## Surface energy and mean nearest-neighbour distance of films with (0001) faces

We have now calculated the surface energy and mean nearest-neighbour distance for 12 films with (0001) faces, using PET-MAD-S 1.6 in UPET 0.3.1, and the results are collected in the table.

```
crystal,crystal structure,film,surface energy (J/m²),mean nearest-neighbour distance (Å)
HfC(0001),P6_3/mmc,7.0 Å,1.81,2.22
Ru(0001),hcp,8.6 Å,2.75,2.58
Na3Bi(0001),P6_3/mmc,8.4 Å,0.37,3.27
MoSi2(0001),P6_222,11.0 Å,1.88,2.51
Mg(0001),hcp,5.2 Å,0.64,3.19
GaP(0001),R-3m,12.9 Å,1.55,2.33
Zr(0001),P6/mmm,5.2 Å,2.34,2.86
ZrCu2P2(0001),P-3m1,18.3 Å,0.83,2.35
Ag(0001),P6_3/mmc,11.7 Å,0.91,2.90
Te(0001),P3_121,6.0 Å,0.34,3.12
Zr3N2(0001),R-3c,7.8 Å,2.58,2.15
NaBi3(0001),P6_3/mmc,5.6 Å,0.24,3.33
```

On the whole, the surface energy goes down as the mean nearest-neighbour distance goes up, although some crystals may not fit the trend. Compare Ru(0001) with HfC(0001). The mean nearest-neighbour distance is larger for Ru(0001) (2.58 Å against 2.22 Å), but the surface energy of Ru(0001) is higher (2.75 J/m² against 1.81 J/m²). Zr(0001) and Ag(0001) have almost the same mean nearest-neighbour distance (2.86 Å and 2.90 Å), but their surface energy differs clearly, 2.34 J/m² against 0.91 J/m².